### Computed densities of states near the Fermi level of selected crystals that contain copper

For 15 crystals that contain copper, the table lists densities of states near the Fermi level as calculated at the r2SCAN+SOC level in the unnamed code. Before these calculations, I relaxed all structures with r2SCAN. The mean atomic mass is not a calculated result but follows directly from the formula.

| crystal | structure | DOS within 0.2 eV of the Fermi level (states/eV per atom) | mean atomic mass (u) |
|---|---|---|---|
| AlCu3Pt4 | I4/mmm | 0.387 | 125 |
| In2CuAu2Sb | R3m | 0.351 | 135 |
| GaCu3N | Pm-3m | 0.362 | 55 |
| Cu6RhIr | P-6m2 | 0.831 | 85 |
| Cu3SbSe4 | I-42m | 0.253 | 79 |
| ScInCu | P6_3/mmc | 0.694 | 74 |
| Cu2SnTe3 | Imm2 | 0.090 | 105 |
| Cu2HgPbTe4 | I-42m | 0.216 | 131 |
| TiTaCu2 | P-6m2 | 0.968 | 89 |
| In2CuAg | P3m1 | 0.336 | 100 |
| Mg6CuSb | Amm2 | 0.268 | 41 |
| Cu2SiTe3 | Imm2 | 0.112 | 90 |
| CuAgSn2 | P3m1 | 0.430 | 102 |
| Al4CuPt | R-3m | 0.334 | 61 |
| Cu2GeSe3 | Imm2 | 0.126 | 73 |

I find the largest value of density of states near the Fermi level for TiTaCu2, 0.968 states/eV per atom, and the smallest for Cu2SnTe3, 0.090 states/eV per atom. I see no clear relation between mean atomic mass and density of states near the Fermi level in this table.

With mean atomic mass values of 74 u and 73 u, ScInCu and Cu2GeSe3 are almost equal in this respect, yet their density of states near the Fermi level differs clearly: 0.694 states/eV per atom against 0.126 states/eV per atom. Mean density of states near the Fermi level: 0.139 states/eV per atom for the 3 crystals that contain tellurium, 0.445 states/eV per atom for the rest.